**Computed band gap, density of states near the Fermi level and mean nearest-neighbour distance for crystals that contain scandium**

For 7 crystals that contain scandium, the band gap, density of states near the Fermi level and mean nearest-neighbour distance were calculated with PBE using Quantum ESPRESSO 7.5, and the results are collected below.

| crystal | structure | band gap (eV) | DOS within 0.2 eV of the Fermi level (states/eV per atom) | mean nearest-neighbour distance (Å) |
|---|---|---|---|---|
| LaScSi | I4/mmm | 0.0 | 1.28 | 2.995 |
| ScCrC2 | P6_3/mmc | 0.0 | 0.46 | 1.870 |
| Sc3NiBC3 | Cm | 0.0 | 0.39 | 1.885 |
| Sc3NiC4 | Immm | 0.0 | 0.29 | 1.875 |
| ScH2 | fluorite | 0.0 | 0.24 | 2.067 |
| LiScC2 | P4/nmm | 0.0 | 0.22 | 1.771 |
| ScTiCN | R3m | 0.0 | 0.11 | 2.179 |

Within these crystals, the mean nearest-neighbour distance gives little guide to the density of states near the Fermi level. The mean nearest-neighbour distance is largest for LaScSi, at 2.995 Å, and smallest for LiScC2, at 1.771 Å.